## Crystals that contain arsenic: Fermi velocity and mean nearest-neighbour distance

LDA calculations in Quantum ESPRESSO 7.5 gave the Fermi velocity and mean nearest-neighbour distance listed here for 6 crystals that contain arsenic. The mean atomic mass follows from the formula alone and was not calculated.

| crystal | mean Fermi velocity (×10⁵ m/s) | mean nearest-neighbour distance (Å) | mean atomic mass (u) |
|---|---|---|---|
| AlAs (NiAs type) | 6.62 | 2.606 | 50.95 |
| NbAs (WC type) | 3.34 | 2.596 | 83.91 |
| TiAs (NiAs type) | 3.04 | 2.557 | 61.39 |
| TiAs (rock salt) | 4.57 | 2.541 | 61.39 |
| Al2AsP (R-3m) | 7.21 | 2.533 | 39.96 |
| CdSiAs2 (P3m1) | 3.99 | 2.392 | 72.58 |

Of all entries, Al2AsP has the highest Fermi velocity (7.21 ×10⁵ m/s) and TiAs (NiAs type) the lowest Fermi velocity (3.04 ×10⁵ m/s). In most cases, a crystal with a higher Fermi velocity has a lower mean atomic mass. Compare CdSiAs2 and TiAs (NiAs type): the Fermi velocity of CdSiAs2 is higher (3.99 ×10⁵ m/s against 3.04 ×10⁵ m/s), but its mean atomic mass is higher (72.58 u against 61.39 u).